Table of volume per atom and density for crystals of space group P4mm that contain oxygen

The calculations used PBE as implemented in the unnamed code. They were carried out for 20 crystals of space group P4mm that contain oxygen. The table gives the resulting volume per atom and density. Mean atomic masses come from the formulas alone. No calculation was needed for them.

\begin{tabular}{lrrr}
\hline
crystal & mean atomic mass (u) & volume per atom (Å³) & density (g/cm³) \\
\hline
BiTe3O & 121.56 & 28.4 & 7.10 \\
Bi3SbO3 & 113.81 & 21.1 & 8.96 \\
Ba5HfO2 & 112.14 & 34.4 & 5.41 \\
Bi2Te2O3 & 103.02 & 24.4 & 7.00 \\
Cd2BiO2 & 93.16 & 21.8 & 7.11 \\
SnPbO2 & 89.48 & 20.4 & 7.30 \\
Sn2PbO3 & 82.10 & 20.1 & 6.80 \\
Cd2SbO2 & 75.72 & 18.0 & 6.98 \\
Sc2GaBiO2 & 66.77 & 17.4 & 6.37 \\
La2O3 & 65.16 & 19.5 & 5.55 \\
Ga2Sn2O3 & 60.69 & 20.0 & 5.05 \\
PbTiO3 & 60.61 & 14.1 & 7.14 \\
Mg3Te2O & 57.35 & 23.5 & 4.05 \\
K3TaO3 & 49.46 & 29.0 & 2.83 \\
Ga2GeO2 & 48.81 & 15.8 & 5.12 \\
BaTiO3 & 46.64 & 13.3 & 5.80 \\
Li2TaO3 & 40.47 & 18.3 & 3.67 \\
TeO4 & 38.32 & 11.6 & 5.49 \\
NaAl2O3 & 20.83 & 15.6 & 2.22 \\
MgO & 20.15 & 9.6 & 3.48 \\
\hline
\end{tabular}

Bi3SbO3 has the highest density of the table, 8.96 g/cm³. NaAl2O3 has the lowest, 2.22 g/cm³. Where the mean atomic mass is higher, the density is mostly higher too.

An exception appears with Ba5HfO2 and PbTiO3. With 112.14 u, Ba5HfO2 has the higher mean atomic mass, while PbTiO3 has 60.61 u. The density of Ba5HfO2, 5.41 g/cm³, is lower than the 7.14 g/cm³ of PbTiO3. The volume per atom of Ba5HfO2 is 34.4 Å³. For PbTiO3 it is 14.1 Å³. This difference outweighs the heavier atoms of Ba5HfO2. As a result, Ba5HfO2 is less dense than PbTiO3. The mean density is 7.31 g/cm³ for the 5 crystals that contain bismuth. For the rest it is 5.13 g/cm³.